# Minimum direct gap and effective electron mass of crystals of three elements

The minimum direct gap and effective electron mass listed here for 15 crystals of three elements are calculated values. We obtained them with LAK in VASP 6.6.1. Before these calculations, all structures had been relaxed with PBE. No calculation went into the mean atomic mass. It is derived from the formula of each crystal.

```
crystal   structure  minimum direct gap (eV)  mean atomic mass (u)  electron mass (mₑ)
Ga4InAs5        R3m                    0.551                 76.83                0.04
Ga4InN5         R3m                    1.200                 46.37                0.15
Al4Sb3As      P-43m                    1.510                 68.52                0.19
HfTi3S8       P-4m2                    0.577                 48.21                0.21
Y2Sc3N5      I4/mmm                    0.719                 38.27                0.27
Si2PbN4       I-42d                    1.477                 45.63                0.28
HfGeO4        P-4m2                    1.772                 52.52                0.30
HfSiC2       P6_3mc                    1.614                 57.65                0.39
Sc2GaN3        Immm                    2.358                 33.61                0.44
AlB3N4          R3m                    4.995                 14.43                0.48
Sr3Ti2O7     I4/mmm                    2.771                 39.22                0.69
VGaO4          Cmmm                    0.788                 30.78                0.85
La3YO6         P3m1                    4.522                 60.16                1.22
TiGeO4       P2_1/c                    2.100                 30.75                1.29
TiGeO4         Pnc2                    3.212                 30.75                1.47
```

Of the crystals listed, AlB3N4 has the largest minimum direct gap (4.995 eV) and Ga4InAs5 the smallest (0.551 eV). Across the table, a larger minimum direct gap tends to go with a larger effective electron mass. Compare HfGeO4 with VGaO4. Although HfGeO4 has the larger minimum direct gap (1.772 eV, against 0.788 eV), its effective electron mass of 0.30 mₑ is smaller than the 0.85 mₑ of VGaO4.